# Calculated defect formation energy, outward shift of the neighbours and density of states near the Fermi level for point defects in crystals that contain aluminium

The table below holds defect formation energy, outward shift of the neighbours and density of states near the Fermi level for 10 point defects in crystals that contain aluminium. All values were calculated with PBE using Quantum ESPRESSO.

\begin{tabular}{lrrrrr}
\hline
crystal & crystal structure & defect & defect formation energy (eV) & mean outward shift of neighbours (Å) & DOS within 0.4 eV of the Fermi level (states/eV per atom) \\
\hline
LiAl2Ir & Heusler & Li vacancy, cell of 31 atoms & 0.658 & -0.10 & 0.39 \\
SrAl4 & I4/mmm & Sr vacancy, cell of 24 atoms & 2.609 & -0.02 & 0.29 \\
AlAgRhRu & F-43m & Al-on-Ru antisite, cell of 32 atoms & -1.485 & 0.03 & 0.97 \\
AlCuPt2 & Pmmm & Cu vacancy, +1\% biaxial strain in the (100) plane, cell of 31 atoms & 1.192 & -0.03 & 0.27 \\
Al3Ni2 & P-3m1 & Al vacancy (11-fold site), cell of 29 atoms & 1.965 & -0.04 & 0.37 \\
AlGaNi2 & Heusler & Al-on-Ni antisite, cell of 32 atoms & 1.453 & 0.10 & 0.39 \\
Al2Ga4PN5 & P3m1 & N vacancy (site 5 of 5), cell of 35 atoms & 4.858 & -0.02 & 0.15 \\
Nb6AlSb & Pm-3 & Nb-on-Sb antisite, cell of 32 atoms & 0.676 & -0.02 & 1.05 \\
Nb2AlC & P6\_3/mmc & C vacancy, cell of 31 atoms & 2.514 & 0.01 & 0.44 \\
AlPtMo6 & Pm-3 & Pt-on-Al antisite, cell of 32 atoms & 0.706 & 0.02 & 0.77 \\
\hline
\end{tabular}

The highest defect formation energy belongs to the N vacancy in Al2Ga4PN5 (4.858 eV) and the lowest to the Al-on-Ru antisite in AlAgRhRu (-1.485 eV). Crystals with a higher density of states near the Fermi level mostly have a lower defect formation energy. The C vacancy in Nb2AlC and the Cu vacancy in AlCuPt2 go against the trend. Density of states near the Fermi level: 0.44 states/eV per atom and 0.27 states/eV per atom. Defect formation energy: 2.514 eV and 1.192 eV, so the defect formation energy of the C vacancy in Nb2AlC is higher. Defect energies: neutral defects, atoms exchanged with the pure elements.